## Mean nearest-neighbour distance, maximum zone-centre phonon frequency without LO shift and minimum optical phonon frequency of crystals that contain nickel

For 9 crystals that contain nickel, the table gives the mean nearest-neighbour distance, maximum zone-centre phonon frequency without LO shift and minimum optical phonon frequency as obtained from EAM calculations carried out with LAMMPS.

<table>
<tr><th>crystal</th><th>structure</th><th>mean nearest-neighbour distance (Å)</th><th>max. phonon at Γ, no LO shift (cm⁻¹)</th><th>min. optical phonon at Γ (cm⁻¹)</th></tr>
<tr><td>Al2CoNi</td><td>Cmcm</td><td>2.44</td><td>393.53</td><td>144.42</td></tr>
<tr><td>Fe3Co3Ni5Pt</td><td>Pm</td><td>2.49</td><td>305.19</td><td>64.38</td></tr>
<tr><td>CoNi2Cu2</td><td>I4/mmm</td><td>2.50</td><td>291.84</td><td>117.29</td></tr>
<tr><td>FeCo3Ni3Pd</td><td>P-4m2</td><td>2.51</td><td>298.90</td><td>126.52</td></tr>
<tr><td>Fe2CoNi</td><td>P-6m2</td><td>2.51</td><td>294.86</td><td>80.67</td></tr>
<tr><td>NiCu3</td><td>Fm-3m</td><td>2.52</td><td>227.05</td><td>177.77</td></tr>
<tr><td>CoNi2Pd</td><td>Pmm2</td><td>2.54</td><td>277.97</td><td>105.33</td></tr>
<tr><td>Ni2AgAu</td><td>Pmm2</td><td>2.68</td><td>222.63</td><td>67.96</td></tr>
<tr><td>NiAg3</td><td>I4/mmm</td><td>2.82</td><td>193.13</td><td>115.55</td></tr>
</table>

The mean nearest-neighbour distance ranges from 2.44 Å for Al2CoNi to 2.82 Å for NiAg3. Crystals with a larger mean nearest-neighbour distance tend to have a lower maximum zone-centre phonon frequency without LO shift, although the trend is not without exceptions. FeCo3Ni3Pd and CoNi2Cu2 show that the rule can fail. The mean nearest-neighbour distance is larger for FeCo3Ni3Pd (2.51 Å) than for CoNi2Cu2 (2.50 Å), whereas the maximum zone-centre phonon frequency without LO shift is higher for FeCo3Ni3Pd (298.90 cm⁻¹) than for CoNi2Cu2 (291.84 cm⁻¹).